Crystals of space group P4/mmm and their calculated density, volume per atom and net spin moment per atom

Calculations with OFR2 in VASP 6.6.1 supply the density, volume per atom and net spin moment per atom of 6 crystals of space group P4/mmm, and these values make up the table below. The mean atomic mass requires no calculation of the kind described above, since it is fixed by the formula.

```
crystal      mean atomic mass (u)  density (g/cm³)  volume per atom (Å³)  net moment per atom (μB)
MnFe2Co                     56.39            8.534                  11.0                       1.9
FeNi                        57.27            8.784                  10.8                       1.6
CoPt                       127.01           16.192                  13.0                       1.1
Fe2Ni2Pd5Si                 78.93            9.987                  13.1                       0.9
FePt3                      160.27           18.475                  14.4                       0.0
FePd3                       93.78           11.074                  14.1                       0.0
```

The largest volume per atom in the table belongs to FePt3 (14.4 Å³), the smallest to FeNi (10.8 Å³). In most cases, the crystals whose volume per atom is larger are those whose net spin moment per atom is smaller. The tendency does not hold in every case. Compare MnFe2Co and FeNi: the former has the larger volume per atom (11.0 Å³ against 10.8 Å³), but its net spin moment per atom is larger (1.9 μB against 1.6 μB).